For 12 crystals of space group P-6m2, the band gaps were calculated with HSE06@PBE in GPAW and are given in the table. Structures had been relaxed with PBEsol before these calculations. Unlike the other columns, the mean atomic mass needs no calculation beyond the formula.

```json
[
  {"crystal": "Lu2GaInO6", "band gap (eV)": 3.949, "mean atomic mass (u)": 63.05},
  {"crystal": "BaLiSb", "band gap (eV)": 1.221, "mean atomic mass (u)": 88.68},
  {"crystal": "Ba3SeS2", "band gap (eV)": 2.937, "mean atomic mass (u)": 92.51},
  {"crystal": "HgPb5S6", "band gap (eV)": 0.627, "mean atomic mass (u)": 119.08},
  {"crystal": "BaCaO2", "band gap (eV)": 4.215, "mean atomic mass (u)": 52.35},
  {"crystal": "Tl3IBr2", "band gap (eV)": 2.177, "mean atomic mass (u)": 149.97},
  {"crystal": "KSrCO3F", "band gap (eV)": 5.995, "mean atomic mass (u)": 29.39},
  {"crystal": "BaLiAs", "band gap (eV)": 1.236, "mean atomic mass (u)": 73.06},
  {"crystal": "SrCaO2", "band gap (eV)": 4.932, "mean atomic mass (u)": 39.92},
  {"crystal": "BaLiBi", "band gap (eV)": 0.923, "mean atomic mass (u)": 117.75},
  {"crystal": "BaLiP", "band gap (eV)": 1.366, "mean atomic mass (u)": 58.41},
  {"crystal": "Mg3CdS4", "band gap (eV)": 2.898, "mean atomic mass (u)": 39.20}
]
```

Of all entries, KSrCO3F has the largest band gap, at 5.995 eV, and HgPb5S6 the smallest, at 0.627 eV. Mean atomic mass and band gap tend to move in opposite directions in this table. Ba3SeS2 and BaLiP do not fit. The mean atomic mass is higher for Ba3SeS2 (92.51 u against 58.41 u), while the band gap of Ba3SeS2 is larger (2.937 eV against 1.366 eV). One more exception: for Tl3IBr2 the mean atomic mass is higher than for BaLiSb, 149.97 u compared with 88.68 u, but the band gap is larger, 2.177 eV compared with 1.221 eV. The 4 crystals that contain oxygen have a mean band gap of 4.773 eV, the others one of 1.673 eV.